### Table of net spin moment per atom, formation energy and volume per atom for crystals that contain aluminium

For 11 crystals that contain aluminium, we report the net spin moment per atom, formation energy and volume per atom as obtained from calculations with PBE+U, run in VASP. The mean atomic mass listed here follows from the formula and is therefore independent of the calculations.

```
crystal             net moment per atom (μB)  mean atomic mass (u)  formation energy (eV/atom)  volume per atom (Å³)
Eu5Al2Sb6 (Pbam)                         2.7                   119                      -0.807                 32.41
Gd2Mn2Al (Cmce)                          2.0                    90                      -0.013                 21.39
GdAl3C3 (P6_3/mmc)                       1.0                    39                      -0.242                 12.87
Gd2Al2Fe15 (R-3m)                        0.7                    63                      -0.079                 13.47
EuAl2B2O7 (R-3c)                         0.6                    28                      -3.246                 14.39
Mn2Al2Sb2O9 (Pbam)                       0.5                    37                      -2.305                 12.86
GdAlCo4 (P6/mmm)                         0.5                    70                      -0.259                 14.39
Mn4AlSiO8 (P-1)                          0.1                    29                      -2.533                 11.86
Sr3CrAlO6 (R-3c)                         0.0                    40                      -2.998                 13.26
GdAl9Ni3 (R32)                           0.0                    44                      -0.515                 16.27
Eu2Zn2Al9Ir (Cmcm)                       0.0                    62                      -0.340                 18.54
```

A higher mean atomic mass mostly goes together with a larger volume per atom in this set, with some exceptions. Set against EuAl2B2O7, GdAl3C3 breaks the pattern: with 39 u its mean atomic mass is higher than the 28 u of EuAl2B2O7, but with 12.87 Å³ its volume per atom is smaller than the 14.39 Å³ of EuAl2B2O7.